Density and mean nearest-neighbour distance of crystals of space group C2/m

Using MACE 0.3.16 at the MACE-MPA-0 level, we obtain the density and mean nearest-neighbour distance for 8 crystals of space group C2/m. The table below summarizes them. The formula of each crystal fixes its mean atomic mass, so this column is not a computed result.

| crystal | density (g/cm³) | mean nearest-neighbour distance (Å) | mean atomic mass (u) |
|---|---|---|---|
| Al4GeO8 | 3.86 | 1.814 | 24 |
| VInCd2O6 | 6.64 | 1.996 | 49 |
| ZrNb5N6 | 7.78 | 2.178 | 53 |
| Ba2PbBiO6 | 7.77 | 2.315 | 79 |
| SiGe4 | 4.67 | 2.426 | 64 |
| FeNi6Os | 10.75 | 2.515 | 75 |
| NiAg2Hg | 11.52 | 2.717 | 119 |
| Al7Cu | 3.32 | 2.777 | 32 |

For the density, NiAg2Hg marks the upper end of the table at 11.52 g/cm³, and Al7Cu marks the lower end at 3.32 g/cm³. The mean atomic mass and the density largely move together: where the mean atomic mass is higher, the density is usually higher too. Compare Ba2PbBiO6 with ZrNb5N6. The mean atomic mass of Ba2PbBiO6 is higher (79 u against 53 u), while its density is lower (7.77 g/cm³ against 7.78 g/cm³). To obtain the density, one divides the mean atomic mass by the volume per atom. If the mass is in u and the volume in Å³, the factor 1.6605 turns the result into g/cm³.